# Table of mean nearest-neighbour distance, energy above the bulk and layer spacing for sheets that contain oxygen

The table lists the mean nearest-neighbour distance, energy above the bulk and layer spacing of 12 sheets that contain oxygen, as calculated with SevenNet-l3i5+D3(BJ) in SevenNet.

| crystal | form | mean nearest-neighbour distance (Å) | energy above the bulk (J/m²) | layer spacing (Å) |
|---|---|---|---|---|
| ScGaO3 | 4 layers | 1.92 | 0.89 | 6.7459 |
| Sb2Te2O | 2 layers | 2.52 | 0.49 | 5.7510 |
| VOF | 2 layers | 2.01 | 0.61 | 5.7452 |
| HfO2 | 2 layers | 2.10 | 0.38 | 4.6006 |
| ZnSn5O6 | 2 layers | 2.15 | 0.44 | 4.7840 |
| ZnSn3O4 | 2 layers | 2.12 | 0.41 | 4.7675 |
| AsPO4 | 2 layers | 1.59 | 0.89 | 4.0762 |
| ZnI2O6 | 2 layers | 1.86 | 0.89 | 4.6226 |
| Tl2O | 4 layers | 2.56 | 0.41 | 6.3099 |
| MgSn5O6 | 2 layers | 2.15 | 0.45 | 4.8277 |
| PtO2 | 2 layers | 2.05 | 0.70 | 4.0995 |
| SnPb3O4 | 2 layers | 2.22 | 0.45 | 5.8696 |

Crystals with a larger mean nearest-neighbour distance tend to have a lower energy above the bulk. One departure is seen for Sb2Te2O, whose mean nearest-neighbour distance of 2.52 Å is larger than the 2.10 Å of HfO2, while its energy above the bulk of 0.49 J/m² is higher than the 0.38 J/m² of HfO2. The largest mean nearest-neighbour distance in the table is found for Tl2O (2.56 Å), the smallest for AsPO4 (1.59 Å).